For 7 crystals of space group Imm2 that contain carbon, the density of states near the Fermi level, lattice parameter a and Drude plasma energy were determined by calculation. The method was PBE and the code was VASP 6.6.1.

<table>
<tr><th>crystal</th><th>DOS within 0.2 eV of the Fermi level (states/eV per atom)</th><th>a (Å)</th><th>Drude plasma energy (eV)</th></tr>
<tr><td>Hf2TiCN2</td><td>0.325</td><td>3.1729</td><td>6.1</td></tr>
<tr><td>TaVWC3</td><td>0.520</td><td>3.0787</td><td>6.1</td></tr>
<tr><td>HfTaWC3</td><td>0.342</td><td>3.1681</td><td>6.3</td></tr>
<tr><td>Hf2NbCN2</td><td>0.320</td><td>3.2047</td><td>6.5</td></tr>
<tr><td>TiTaWC3</td><td>0.355</td><td>3.1084</td><td>6.5</td></tr>
<tr><td>TaNbWC3</td><td>0.401</td><td>3.1402</td><td>6.8</td></tr>
<tr><td>ZrHf2CN2</td><td>0.268</td><td>3.2496</td><td>6.9</td></tr>
</table>

The density of states near the Fermi level is highest for TaVWC3, at 0.520 states/eV per atom, and lowest for ZrHf2CN2, at 0.268 states/eV per atom. In broad terms, the lattice parameter a tends to be smaller where the density of states near the Fermi level is higher. TaNbWC3 and TiTaWC3 run counter to this tendency. The density of states near the Fermi level of TaNbWC3 (0.401 states/eV per atom) exceeds that of TiTaWC3 (0.355 states/eV per atom), whereas the lattice parameter a of TaNbWC3 (3.1402 Å) is larger than that of TiTaWC3 (3.1084 Å).